Calculated maximum gap near the Fermi level and maximum atomic spin moment across point defects in crystals that contain aluminium

Here we compare 6 point defects in crystals that contain aluminium by their maximum gap near the Fermi level and maximum atomic spin moment. Every value comes from a TPSS calculation in VASP. Before these calculations, PBE relaxes the crystal structures.

```
crystal    crystal structure                                               defect  max. gap near the Fermi level (eV)  max. spin moment of an atom (μB)
AlFeBi2O6                 R3                           Pb-doped, cell of 30 atoms                                0.22                              3.98
Al2AsP                   R3m  Al vacancy (next to 1 As and 3 P), cell of 27 atoms                                1.29                              0.26
Al2GaInO6                 R3                           Pb-doped, cell of 40 atoms                                1.49                              0.23
ZnAl6SnN8                 Pm            N vacancy (site 4 of 6), cell of 31 atoms                                1.97                              0.10
Al5GaN6                   Cm           Al vacancy (site 2 of 5), cell of 35 atoms                                2.32                              0.47
Al2O3                    R-3                                             6.25% Ge                                3.24                              0.37
```

The largest maximum gap near the Fermi level belongs to Al2O3 with 6.25% Ge (3.24 eV) and the smallest to Pb-doped AlFeBi2O6 (0.22 eV). The maximum gaps near the Fermi level scatter without a clear trend when we order the crystals by maximum atomic spin moment.